The table lists the Sommerfeld coefficient, maximum lasting d-shell moment and quasiparticle mass enhancement of 8 crystals of two elements, calculated with PBEsol+DMFT in w2dynamics 1.1.5 on the bands of Quantum ESPRESSO 7.5. All crystal structures used here come from an earlier relaxation with r2SCAN. DMFT describes the paramagnet at 600 K. Mean atomic masses come from the chemical formulas, not from the calculations.

| crystal | Sommerfeld coefficient γ (mJ/(K²·mol of atoms)) | max. lasting moment of a d shell (μB) | mass enhancement | mean atomic mass (u) |
|---|---|---|---|---|
| NbB (rock salt) | 0.512 | 0.02 | 1.047 | 51.9 |
| TiGe (Pnma) | 0.608 | 0.06 | 1.162 | 60.2 |
| W3Mo (Cmcm) | 1.064 | 0.04 | 1.024 | 161.9 |
| TiCo2 (cubic Laves) | 5.079 | 0.24 | 1.401 | 55.2 |
| TiCo3 (Cu3Au type) | 6.174 | 0.37 | 1.675 | 56.2 |
| VMn3 (Cu3Au type) | 6.390 | 0.79 | 1.827 | 53.9 |
| Cr3Rh5 (Amm2) | 7.324 | 1.85 | 2.346 | 83.8 |
| CrCo5 (Amm2) | 7.755 | 0.53 | 1.806 | 57.8 |

Broadly, a larger quasiparticle mass enhancement goes with a larger maximum lasting d-shell moment in this set. Despite a quasiparticle mass enhancement of 1.047, larger than the 1.024 of W3Mo, NbB has a maximum lasting d-shell moment of 0.02 μB, which is smaller than the 0.04 μB of W3Mo. In this set, the maximum lasting d-shell moment is largest for Cr3Rh5 (1.85 μB) and smallest for NbB (0.02 μB).